### Table of work function and density of states near the Fermi level for films with (010) faces

The following table gives work function and density of states near the Fermi level for 18 films with (010) faces. The values were obtained with r2SCAN, as implemented in the unnamed code.

| crystal | crystal structure | film | work function (eV) | DOS within 0.2 eV of the Fermi level (states/eV per atom) |
|---|---|---|---|---|
| Sc6As2S(010) | C2/m | 3.7 Å | 2.826 | 1.14 |
| TiMo(010) | Cmmm | 16.4 Å | 4.691 | 1.08 |
| VW3(010) | Cmmm | 6.7 Å | 4.953 | 0.93 |
| Ni3Ag2Sn2(010) | Cm | 4.0 Å | 4.420 | 0.86 |
| ZrTi7N4(010) | Amm2 | 3.5 Å | 3.743 | 0.83 |
| NiCu2(010) | Immm | 7.0 Å | 4.735 | 0.79 |
| Th3LuSi2Ge2(010) | – | 12 Å, Lu at the surface | 3.691 | 0.71 |
| TiNbO4(010) | Cmmm | 6.7 Å | 4.042 | 0.68 |
| CoNiSi2(010) | Pmc2_1 | 5.7 Å | 4.324 | 0.67 |
| HfTiSi4(010) | Amm2 | 7.2 Å | 4.594 | 0.66 |
| TiNbB2(010) | Amm2 | 9.8 Å | 3.898 | 0.58 |
| WMo(010) | Cmmm | 18.0 Å | 4.655 | 0.58 |
| YWO4(010) | Cmmm | 13.8 Å | 3.811 | 0.48 |
| AlCu(010) | C2/m | 4.0 Å | 4.696 | 0.42 |
| WP2(010) | C2/m | 9.4 Å | 4.901 | 0.41 |
| NiPt3Si4(010) | P2_1/m | 7.1 Å | 4.773 | 0.34 |
| LiNb2O5(010) | Pmmn | 12.1 Å | 3.138 | 0.23 |
| Sc3Ga2In5N10(010) | – | 8 Å, Ga at the surface | 4.959 | 0.20 |

For these crystals, the density of states near the Fermi level and the work function appear unrelated. Sc3Ga2In5N10(010) shows the largest work function in the table, 4.959 eV, while Sc6As2S(010) shows the smallest, 2.826 eV. Averaged over the 3 crystals that contain oxygen, the work function is 3.664 eV, compared with 4.391 eV for the rest.